Here we look at 9 crystals of four elements. Their densities of states near the Fermi level were calculated with PBEsol, using FLEUR, and are given in the table. Before these calculations, the crystal structures had been relaxed with PBE. The mean atomic mass in the table is not a calculated result, since it follows directly from the formula.

| crystal | DOS within 0.2 eV of the Fermi level (states/eV per atom) | mean atomic mass (u) |
|---|---|---|
| CdPdPtSb (P3m1) | 0.453 | 134 |
| Y2MgAg2Sn (P3m1) | 0.860 | 89 |
| GaIn4As4P (I4mm) | 0.567 | 86 |
| K2FeCuH6 (P4/mmm) | 0.445 | 20 |
| NiPdPt2Si4 (Pm) | 0.302 | 83 |
| GaFeNiPt (F-43m) | 0.994 | 95 |
| BaZrIn3Sn3 (P4mm) | 0.609 | 116 |
| InCuAgSn (Pm) | 0.367 | 101 |
| HfV2CN2 (P3m1) | 0.625 | 53 |

Looking at the density of states near the Fermi level, the two ends are GaFeNiPt (0.994 states/eV per atom) and NiPdPt2Si4 (0.302 states/eV per atom). The density of states near the Fermi level and the mean atomic mass do not seem to be connected in any clear way here. If we only looked at the density of states near the Fermi level, CdPdPtSb and K2FeCuH6 would seem alike (0.453 states/eV per atom and 0.445 states/eV per atom), but the mean atomic mass separates them clearly (134 u against 20 u).